## A look at the density, mean nearest-neighbour distance and maximum atomic spin moment of crystals of three elements

For this comparison I took 8 crystals of three elements and calculated their density, mean nearest-neighbour distance and maximum atomic spin moment with PBE, using GPAW 26.7.0. Unlike the other values, the mean atomic mass comes straight from the chemical formula.

```
crystal,density (g/cm³),mean nearest-neighbour distance (Å),max. spin moment of an atom (μB),mean atomic mass (u)
VFeO3 (R32),5.062,1.958,3.507,31.0
Na2CuF4 (P2_1/c),3.397,2.049,0.709,26.5
MnFeSe2 (P-3m1),6.712,2.523,3.719,67.2
CeAu4Si2 (Cmmm),12.231,2.579,0.634,140.6
Ta2Co21B6 (Fm-3m),9.525,2.123,1.650,57.4
VCo2Sn (Heusler),8.751,2.607,1.047,71.9
Fe4Ni2Cu (R-3m),8.133,2.414,2.734,57.8
Ta3Mn3Sn2 (P-6m2),11.656,2.726,1.875,118.1
```

The densities range from 3.397 g/cm³ for Na2CuF4 up to 12.231 g/cm³ for CeAu4Si2. I see a general tendency for the mean atomic mass to be higher when the density is higher. It is a tendency, not a law. The rule does not hold for Ta2Co21B6 compared with MnFeSe2. Its density is higher (9.525 g/cm³ versus 6.712 g/cm³), but its mean atomic mass is lower (57.4 u versus 67.2 u). It may seem surprising that MnFeSe2, with its heavier atoms, is the less dense of the two. The explanation is the space each atom occupies, 16.6 Å³ for MnFeSe2 against 10.0 Å³ for Ta2Co21B6. Because density is mean atomic mass over volume per atom, the larger volume outweighs the heavier mass.